In the table below, 18 crystals of space group Imma that contain fluorine are listed together with their formation energy and volume per atom, which were calculated with PBE+U using VASP 6.6.1. The mean atomic mass is determined by the formula alone and does not come from the calculations.

```
crystal,formation energy (eV/atom),volume per atom (Å³),mean atomic mass (u)
CsZnNiF6,-2.472,15.89,41
Na2MnAlF7,-3.336,13.17,24
CsMgCrF6,-3.393,15.92,36
Na2MnFeF7,-2.895,13.99,26
CaLiFe2F7,-3.103,12.99,27
RbCdNiF6,-2.411,15.43,41
Li2MnAlF7,-3.309,12.10,21
Na2MgCrF7,-3.300,12.91,23
CsCoPtF6,-2.191,17.64,56
CsVCdF6,-3.000,18.51,46
VZnAg2F7,-2.339,14.30,42
CsMnCrF6,-3.096,17.23,39
KMn3F7,-2.952,14.73,31
K2ZnCrF7,-2.999,15.09,30
NaSrMn2F7,-3.315,14.94,32
RbScCoF6,-3.392,17.29,34
RbMnInF6,-2.954,19.01,41
KMnCoF6,-2.725,15.88,30
```

The smallest volume per atom is obtained for Li2MnAlF7, with 12.10 Å³, and the largest for RbMnInF6, with 19.01 Å³. As a rule, the crystals with the larger volume per atom are also those with the higher mean atomic mass. An exception is found in RbScCoF6 and VZnAg2F7: RbScCoF6 has the larger volume per atom of the two (17.29 Å³ against 14.30 Å³), yet its mean atomic mass is lower than that of VZnAg2F7 (34 u against 42 u). Similarly, the tendency is not reproduced in the comparison of CsMgCrF6 with RbCdNiF6. Of the two, CsMgCrF6 has the larger volume per atom (15.92 Å³, compared with 15.43 Å³ for RbCdNiF6), while its mean atomic mass (36 u) is lower than that of RbCdNiF6 (41 u). Taken together, the 5 crystals that contain caesium give a mean volume per atom of 17.04 Å³, the remaining ones a mean of 14.76 Å³.